### Data on formation energy and volume per atom for crystals that contain cobalt

Calculations with PBE in VASP gave the formation energy and volume per atom shown here for 11 crystals that contain cobalt.

```
crystal             formation energy (eV/atom)  volume per atom (Å³)
Pr8Ga3Co (P6_3mc)                        -0.32                  28.5
Tm2Fe2CoPb5 (Ibam)                        0.15                  22.8
Co3PdSb8 (R-3)                           -0.14                  21.2
CoPtSe2 (R-3m)                           -0.08                  18.4
CaGa3Co2 (Cmcm)                          -0.37                  16.5
Al6CoNiRu (P3m1)                         -0.35                  15.8
La2Al16Co9 (Immm)                        -0.49                  14.9
Zr2Co4Si5 (Ibam)                         -0.57                  13.4
CoRuSi2 (P2_1)                           -0.58                  12.2
Fe5Co3 (Cmmm)                            -0.03                  11.5
MnFe2CoNi8 (C2/m)                        -0.09                  11.2
```

Between volume per atom and formation energy there is no evident correlation here. Across the table, the volume per atom ranges from 11.2 Å³ for MnFe2CoNi8 to 28.5 Å³ for Pr8Ga3Co.